Here we look at 15 films that contain nickel. Their density of states near the Fermi level, surface energy, mean nearest-neighbour distance and work function, given in the table, come from calculations with PBEsol carried out in VASP 6.6.1.

```
crystal          crystal structure    film  DOS within 0.2 eV of the Fermi level (states/eV per atom)  surface energy (J/m²)  mean nearest-neighbour distance (Å)  work function (eV)
Ni2Si(111)            antifluorite   9.1 Å                                                        0.5                   1.63                                 2.24               4.692
CoNiSi4(110)              I4_1/amd   3.8 Å                                                        0.5                   1.74                                 2.28               4.695
Ni2MoSi3(11-20)                R3m   5.6 Å                                                        0.8                   2.06                                 2.30               4.593
NiGe(010)                     Pnma   6.9 Å                                                        0.5                   1.72                                 2.32               4.685
NiMoSi(110)           half-Heusler   9.8 Å                                                        1.2                   1.99                                 2.36               4.845
LuNi4As2(001)             P4_2/mnm   7.4 Å                                                        0.9                   1.82                                 2.38               4.522
CoNi4(100)                    C2/m   7.1 Å                                                        1.4                   2.71                                 2.39               4.870
Al3Ni(010)                    Pnma   3.7 Å                                                        0.8                   1.85                                 2.41               4.170
FeNi2(110)                    Pmmm   6.0 Å                                                        1.1                   2.35                                 2.43               5.069
Ni3Ge(111)              Cu3Au type   4.1 Å                                                        1.5                   1.88                                 2.44               4.979
KNi2Se2(100)                I4/mmm   3.9 Å                                                        0.8                   0.40                                 2.44               4.420
Ni2Pd(100)                    Immm   5.2 Å                                                        2.0                   2.32                                 2.45               4.701
Al3Ni2Rh(001)                 C2/m  18.7 Å                                                        0.5                   1.75                                 2.47               4.854
Ni3Pd2(100)                   C2/m   7.3 Å                                                        1.7                   2.24                                 2.48               5.018
DyNiSb(110)           half-Heusler   4.4 Å                                                        2.5                   1.18                                 2.53               3.185
```

As a rule, though not without exceptions, a larger work function goes together with a higher surface energy in this table. A case that runs against it is Ni2Si(111), whose work function of 4.692 eV exceeds the 4.170 eV of Al3Ni(010), while its surface energy of 1.63 J/m² is lower than the value for Al3Ni(010), 1.85 J/m². A similar work function does not guarantee a similar surface energy. For CoNi4(100) and Al3Ni2Rh(001) the work function is 4.870 eV and 4.854 eV, but the surface energy is 2.71 J/m² and 1.75 J/m².